## Calculated distance to the site's neighbours and change in volume per atom for a set of point defects in crystals that contain sulfur

The distance to the site's neighbours and change in volume per atom of 12 point defects in crystals that contain sulfur were determined by PET-MAD-S 1.6+D3(BJ) calculations in UPET and are presented below.

```
crystal    crystal structure                                                               defect  mean distance to neighbours (Å)  change in volume (%)
AlAgS2                  P3m1                                                             5.56% Te                           2.5934                 2.828
Al8Se7S                   Cm                                           Pb-doped, cell of 32 atoms                           2.7310                 0.801
Mg2SO                 P4/mmm  Cl-doped, +0.5% biaxial strain in the (001) plane, cell of 32 atoms                           2.4389                 0.113
ZrSeS                   C2/m                                            P-doped, cell of 36 atoms                           2.5299                −0.191
WMoTeS3                 P3m1                                           Bi-doped, cell of 24 atoms                           2.8683                 0.681
PtSnSe2S2                 Pm                                            P-doped, cell of 24 atoms                           2.4391                −1.532
MoTeS                  P-3m1                                           Bi-doped, cell of 24 atoms                           2.8511                 0.230
WMoSe3S               Pmn2_1                                                              8.33% P                           2.4245                −1.051
Cu2HgGeS4              I-42m                                           Zn-doped, cell of 32 atoms                           2.3786                −1.674
WS2                 P6_3/mmc  V-doped, +2.4% biaxial strain in the (0001) plane, cell of 24 atoms                           2.3836                −0.353
ZrTiSe2S2               P3m1    I-doped, −3% biaxial strain in the (0001) plane, cell of 24 atoms                           2.9112                 2.221
Ag3PS4                Pmn2_1                                           Sb-doped, cell of 32 atoms                           2.5232                 2.438
```

The largest distance to the site's neighbours in the table, 2.9112 Å, belongs to I-doped ZrTiSe2S2, and the smallest, 2.3786 Å, to Zn-doped Cu2HgGeS4. With some exceptions, the crystals with a larger distance to the site's neighbours also show a larger change in volume per atom.

This tendency is not without exceptions. Although Bi-doped MoTeS has the larger distance to the site's neighbours (2.8511 Å against 2.5232 Å for Sb-doped Ag3PS4), its change in volume per atom of 0.230 % is smaller than that of Sb-doped Ag3PS4, 2.438 %. Similarly, Bi-doped WMoTeS3 and AlAgS2 with 5.56% Te depart from the trend: although the distance to the site's neighbours of Bi-doped WMoTeS3 is larger (2.8683 Å compared with 2.5934 Å), its change in volume per atom is smaller (0.681 % versus 2.828 %). P-doped ZrSeS and Sb-doped Ag3PS4 are almost identical in distance to the site's neighbours, with 2.5299 Å and 2.5232 Å, but differ markedly in change in volume per atom: −0.191 % against 2.438 %.